### Calculated minimum direct gaps of crystals of three elements

We calculated the minimum direct gaps of 13 crystals of three elements with r2SCAN+rVV10 in VASP and give the results in the table. These values rest on structures relaxed earlier with PBEsol. Mean atomic masses are given for comparison. They follow from the formula and are not an output of the calculations.

```
crystal   structure  mean atomic mass (u)  minimum direct gap (eV)
SiCO4            P2                  17.3                      7.3
ScAlO3          R3c                  24.0                      5.4
Si3Ge3N8         R3                  29.6                      3.6
ScBN2           R3m                  20.9                      3.0
ScIn3O6          R3                  48.5                      2.9
CdH2O2           Cm                  29.3                      2.2
CsPbBr3        Amm2                 116.0                      2.1
HfSnO3         I4/m                  69.0                      1.8
Ba2HN          R-3m                  72.4                      1.5
Al5BiSb4        R3m                  83.1                      1.3
HfWO5        Pmn2_1                  63.2                      1.2
In5As2P3        R3m                  81.7                      0.6
GaInAs2       P-4m2                  83.6                      0.3
```

Sorting by mean atomic mass roughly sorts by minimum direct gap as well, but in the opposite direction. CsPbBr3 and HfWO5 go the other way. Although the mean atomic mass of CsPbBr3 is higher (116.0 u versus 63.2 u), its minimum direct gap of 2.1 eV is larger than the 1.2 eV found for HfWO5.